Listed here are 8 crystals that contain gallium with their band gaps. These are calculated values, obtained with r2SCAN in VASP, not measurements. Before these calculations, the structures had been relaxed with another method, PBEsol. The mean atomic mass is not a result of the calculations. It follows directly from the chemical formula.

```
crystal               mean atomic mass (u)  band gap (eV)
TiAlGa2O6 (R3)                       31.03            0.0
Al7GaCu4 (R3m)                       42.73            0.0
GaBiN2 (R-3m)                        76.68            0.0
Ga5SbAs4 (I-4m2)                     77.01            0.6
Sc3GaO6 (R3)                         30.06            4.9
YGaSn (P-62m)                        92.45            0.0
Sr4AlGa3Si4H4 (P3m1)                 43.94            0.5
Ga4As2PN (Ama2)                      59.21            0.8
```

In this table the band gap and the mean atomic mass show no clear relation to each other.